The table lists the defect formation energy and gap between filled and empty levels of 10 point defects in crystals that contain sulfur. All values were calculated with PBE+D3(BJ) in GPAW.

| crystal | crystal structure | defect | defect formation energy (eV) | gap between filled and empty levels (eV) |
|---|---|---|---|---|
| Mo4Te2SeS5 | P3m1 | Se-on-S antisite (site 5 of 5), cell of 36 atoms | 0.4 | 0.00 |
| GeSn3Se6S2 | P-3m1 | H interstitial, cell of 37 atoms | 0.5 | 0.00 |
| Hf4TeSe6S | Pm | Te interstitial, cell of 25 atoms | 2.6 | 0.00 |
| HfS2 | CdI2 type | Hf interstitial, −3% biaxial strain in the (0001) plane, cell of 28 atoms | −1.5 | 0.00 |
| GeSn2Se5S | Cm | Cu interstitial, cell of 37 atoms | −0.1 | 0.00 |
| Hf3SeS5 | P31m | S vacancy (site 1 of 2), cell of 26 atoms | 4.0 | 0.00 |
| Mo4TeSeS6 | Cm | S-on-Mo antisite (site 4 of 4), cell of 24 atoms | 4.9 | 0.04 |
| Mo2TeSe2S | P2_1/m | Te vacancy, cell of 23 atoms | 2.6 | 0.17 |
| Zr2Hf2Se7S | Pm | S-on-Hf antisite (next to 6 Se), cell of 24 atoms | 5.2 | 0.52 |
| ZrHfSeS3 | P3m1 | Zr vacancy, cell of 23 atoms | 6.1 | 0.78 |

Of all crystals in the table, the Zr vacancy in ZrHfSeS3 has the highest defect formation energy, at 6.1 eV. The lowest defect formation energy belongs to the Hf interstitial in HfS2, at −1.5 eV. A higher defect formation energy usually means a larger gap between filled and empty levels in this table. The link is a tendency, not an exact one. Compare the S vacancy in Hf3SeS5 with the Te vacancy in Mo2TeSe2S. The defect formation energy of the S vacancy in Hf3SeS5 is higher, 4.0 eV against 2.6 eV. But the gap between filled and empty levels of the S vacancy in Hf3SeS5 is smaller, 0.00 eV against 0.17 eV.

We treat only neutral defects. The energies assume atoms come from or go to the pure elements.